## Crystals of space group Cmmm: density and mean nearest-neighbour distance

For this report, 19 crystals of space group Cmmm were studied. Their density and mean nearest-neighbour distance, as calculated with PBE in GPAW 26.7.0, are shown in the table. It should be said that the mean atomic mass is taken from the formula and not from the calculations.

| crystal | density (g/cm³) | mean nearest-neighbour distance (Å) | mean atomic mass (u) |
|---|---|---|---|
| Ge3SnTe4 | 6.2 | 3.01 | 105.88 |
| Al3Cu | 4.0 | 2.75 | 36.12 |
| CeNi4Pb | 9.9 | 2.54 | 97.02 |
| CeNi4Sn | 8.7 | 2.55 | 82.27 |
| Nb5Ga13 | 7.8 | 2.68 | 76.16 |
| AuPt | 19.2 | 2.83 | 196.03 |
| La2ScAl3O9 | 5.7 | 2.02 | 36.51 |
| VBiN2F2 | 6.4 | 2.00 | 54.32 |
| HfTi3S4O4 | 4.7 | 2.14 | 42.86 |
| In4Te3S | 5.7 | 2.94 | 109.27 |
| FeGeH2 | 6.3 | 1.90 | 32.62 |
| Ti3GeO8 | 4.5 | 1.94 | 28.69 |
| Ba2SrTi2SnO9 | 6.0 | 2.16 | 48.05 |
| InSbTe2O2 | 6.2 | 2.45 | 87.30 |
| TaSi | 10.9 | 2.60 | 104.52 |
| Fe4Co3Pt | 10.1 | 2.48 | 74.41 |
| Hf2AlGa | 10.0 | 2.96 | 113.42 |
| HfW | 16.3 | 2.87 | 181.17 |
| CaYAl8 | 2.8 | 2.72 | 34.48 |

The largest mean nearest-neighbour distance is found for Ge3SnTe4 and the smallest for FeGeH2, with values of 3.01 Å and 1.90 Å. When the crystals are compared, those with a larger mean nearest-neighbour distance usually also show a higher mean atomic mass, though there may be exceptions. Al3Cu and InSbTe2O2 go against this tendency. Al3Cu has the larger mean nearest-neighbour distance of the two (2.75 Å against 2.45 Å), but its mean atomic mass (36.12 u) is lower than that of InSbTe2O2 (87.30 u). Likewise, CaYAl8 does not follow the pattern when it is compared with VBiN2F2. With 2.72 Å for CaYAl8 and 2.00 Å for VBiN2F2, CaYAl8 has the larger mean nearest-neighbour distance, but its mean atomic mass is lower (34.48 u against 54.32 u).